Listed below are 7 sheets that contain antimony together with their mean nearest-neighbour distance and ionisation energy, as obtained from calculations with PBE in CP2K 2026.2.

| crystal | mean nearest-neighbour distance (Å) | ionisation energy (eV) |
|---|---|---|
| Sb2Te2Se | 3.0233 | 5.06 |
| GeSnSb4Te4Se4 | 2.9053 | 5.09 |
| SnBiSbTe4 | 3.1207 | 5.13 |
| Sb4Te3Se3 | 2.9270 | 5.24 |
| GeSnSb4Se8 | 2.8426 | 5.41 |
| Sb2O3 | 2.0239 | 5.52 |
| GeBiSbSe4 | 2.7513 | 5.76 |

The crystals GeBiSbSe4 and Sb2Te2Se mark the two ends of the range in ionisation energy, with 5.76 eV and 5.06 eV, respectively. Ordering the crystals by ionisation energy shows that the mean nearest-neighbour distance mostly runs the other way. Those with a higher ionisation energy usually have a smaller mean nearest-neighbour distance. Against this tendency, SnBiSbTe4 has a higher ionisation energy than Sb2Te2Se (5.13 eV and 5.06 eV) but a larger mean nearest-neighbour distance (3.1207 Å and 3.0233 Å). Averaged over the 4 crystals that contain tellurium, the ionisation energy is 5.13 eV. The average for the other crystals is 5.56 eV.